Calculated Poisson's ratio, elastic constant C13 and formation energy of crystals of four elements

Using SevenNet-l3i5 in SevenNet, we calculated the Poisson's ratio, elastic constant C13 and formation energy of 9 crystals of four elements, and the results are collected in the table below.

```
crystal,structure,Poisson's ratio,C13 (GPa),formation energy (eV/atom)
AlGa4InAs6,P3m1,0.29,32.55,-0.332
YCd4SbO4,P4/mmm,0.36,45.50,-1.232
Mn2Cd2Te3Se,P3m1,0.40,37.84,-0.257
RbLaSn2S6,P4/mmm,0.32,32.82,-0.867
RbLaHf2O6,P4/mmm,0.27,95.88,-3.269
BaSr2Hf3O9,P4/mmm,0.25,78.38,-3.372
Mg6Te4SeS,P3,0.32,22.97,-1.012
LuSc2AlO6,R3,0.30,99.20,-3.388
TiCdCu2Se4,I-42m,0.38,49.35,-0.563
```

A higher elastic constant C13 tends to go with a lower formation energy in this table. The comparison of Mn2Cd2Te3Se with Mg6Te4SeS goes against the trend. With 37.84 GPa to 22.97 GPa, Mn2Cd2Te3Se has the higher elastic constant C13, but with -0.257 eV/atom to -1.012 eV/atom, its formation energy is the higher of the two. Those 4 crystals that contain oxygen come out at -2.815 eV/atom for the mean formation energy, and the remaining crystals at -0.606 eV/atom.